This page collects phonon-limited resistivity at 300 K, basal-plane Drude plasma energy and product of resistivity and mean free path for 9 crystals of two elements. All values come from PBEsol calculations in the unnamed plane-wave code.

<table>
<tr><th>crystal</th><th>resistivity from phonons at 300 K (μΩ cm)</th><th>basal-plane Drude plasma energy (eV)</th><th>resistivity × mean free path (×10⁻¹⁶ Ω m²)</th></tr>
<tr><td>ScS (NiAs type)</td><td>27</td><td>3.7</td><td>13.43</td></tr>
<tr><td>AgAu3 (I4/mmm)</td><td>3</td><td>8.1</td><td>9.21</td></tr>
<tr><td>SrAg5 (P6/mmm)</td><td>7</td><td>5.5</td><td>11.43</td></tr>
<tr><td>CuPt3 (P-6m2)</td><td>8</td><td>8.1</td><td>5.51</td></tr>
<tr><td>NbS (NiAs type)</td><td>34</td><td>6.4</td><td>7.73</td></tr>
<tr><td>CaIn2 (P6_3/mmc)</td><td>26</td><td>2.8</td><td>51.96</td></tr>
<tr><td>Cu2Sn (P4/nmm)</td><td>6</td><td>8.4</td><td>8.25</td></tr>
<tr><td>IrRu (P4/nmm)</td><td>7</td><td>9.8</td><td>4.18</td></tr>
<tr><td>In3Rh2 (P-3m1)</td><td>15</td><td>5.7</td><td>10.01</td></tr>
</table>

For basal-plane Drude plasma energy, the values run between 2.8 eV for CaIn2 and 9.8 eV for IrRu. In most cases, a higher basal-plane Drude plasma energy goes together with a smaller product of resistivity and mean free path. The tendency does not hold for AgAu3 and NbS. With 8.1 eV against 6.4 eV, AgAu3 has the higher basal-plane Drude plasma energy, yet its product of resistivity and mean free path (9.21 ×10⁻¹⁶ Ω m²) is larger than that of NbS (7.73 ×10⁻¹⁶ Ω m²).